The table below lists the substitution energy and change in volume per atom of 8 cobalt-doped crystals, all calculated with r2SCAN+rVV10 in the unnamed code.

| crystal | crystal structure | defect | substitution energy (eV) | change in volume (%) |
|---|---|---|---|---|
| SnS2 | CdI2 type | Co-doped, cell of 27 atoms | 1.286 | -5.34 |
| TiRu | CsCl type | Co-doped, cell of 32 atoms | 1.232 | -0.69 |
| NbN | NiAs type | Co-doped, cell of 48 atoms | 3.263 | -0.54 |
| ThNi2B2C | I4/mmm | Co-doped, cell of 30 atoms | 0.269 | -0.19 |
| Ni2Si3 | P6_3/mmc | Co-doped, cell of 30 atoms | 0.133 | -0.19 |
| Mn2Al | I4/mmm | Co-doped, cell of 27 atoms | 0.148 | -0.12 |
| ZrNi2Si2 | I4/mmm | Co-doped, cell of 25 atoms | 0.245 | -0.02 |
| GeO2 | P4_12_12 | Co-doped, cell of 24 atoms | 3.512 | 0.95 |

At one end of the range of substitution energies stands Co-doped GeO2, with 3.512 eV. At the other end is Co-doped Ni2Si3, with 0.133 eV. In this table there is no clear relation between the substitution energy and the change in volume per atom. Of the crystals listed, 3 contain nickel. Their mean substitution energy is 0.216 eV, against 1.888 eV for the others.

The defects considered carry no charge, and the energies assume that atoms are exchanged with the pure elements.